Calculations with PBEsol in VASP 6.6.1 gave the volume per atom, maximum zone-centre phonon frequency without LO shift and minimum optical phonon frequency for 12 crystals that contain germanium, which are tabulated below. Unlike the other columns, the mean atomic mass was derived from the formula rather than calculated.

| crystal | mean atomic mass (u) | volume per atom (Å³) | max. phonon at Γ, no LO shift (cm⁻¹) | min. optical phonon at Γ (cm⁻¹) |
|---|---|---|---|---|
| Mg2GeO4 (I-42d) | 26.5 | 12.1 | 754.0 | 101 |
| ZrSi2GeO8 (P-1) | 29.0 | 9.4 | 843.0 | -98 |
| Ge2SiN4 (spinel) | 32.8 | 9.4 | 856.4 | 143 |
| GeO2 (P4_32_12) | 34.9 | 14.9 | 907.7 | 71 |
| Si2GeC (Pmm2) | 35.2 | 15.4 | 629.9 | 150 |
| Li2AgGe (F-43m) | 48.6 | 14.8 | 376.7 | 143 |
| SiGe (Fmmm) | 50.4 | 22.5 | 481.2 | 100 |
| Mg4GeBr4 (P-43m) | 54.4 | 29.0 | 267.0 | -71 |
| GeSnS2 (R-3m) | 63.9 | 21.3 | 230.5 | -58 |
| SiGePbC (P3m1) | 80.0 | 19.7 | 689.8 | 62 |
| YPd3Ge (P4mm) | 96.2 | 17.8 | 295.6 | 62 |
| LaGe (Pnma) | 105.8 | 25.9 | 176.3 | 72 |

For the 3 crystals that contain oxygen, the mean volume per atom came to 12.1 Å³. For the remaining crystals it came to 19.5 Å³. Across the table, the volume per atom and the mean atomic mass mostly increased together. Against this tendency, the volume per atom of SiGe (22.5 Å³) exceeded that of YPd3Ge (17.8 Å³), while the mean atomic mass of SiGe, at 50.4 u, was lower than that of YPd3Ge, at 96.2 u.

In the phonon table, negative frequencies denoted imaginary modes, which indicated that the structure was not stable in this form.